For this comparison I took 6 crystals that contain cobalt and calculated their density and formation energy with PBEsol, using the unnamed code.

| crystal | structure | density (g/cm³) | formation energy (eV/atom) |
|---|---|---|---|
| NbAl5Co4 | P4/mmm | 6.28 | -0.555 |
| EuMnCoAs2 | I-4m2 | 8.49 | -0.688 |
| Ti3Co3SiGe2 | P-6 | 6.99 | -0.732 |
| MnFe2CoNi12 | R-3m | 9.08 | -0.055 |
| CoRuMo2 | P4/mmm | 10.87 | 0.049 |
| MnFe5Co4 | P4/mmm | 8.66 | 0.009 |

CoRuMo2 has the highest density here (10.87 g/cm³), while NbAl5Co4 sits at the other end with 6.28 g/cm³. I see a general tendency for the density to be higher when the formation energy is higher. It is a tendency, not a law. NbAl5Co4 and EuMnCoAs2 break the pattern. With -0.555 eV/atom, NbAl5Co4 has the higher formation energy (against -0.688 eV/atom for EuMnCoAs2), while its density of 6.28 g/cm³ is lower than the 8.49 g/cm³ of EuMnCoAs2.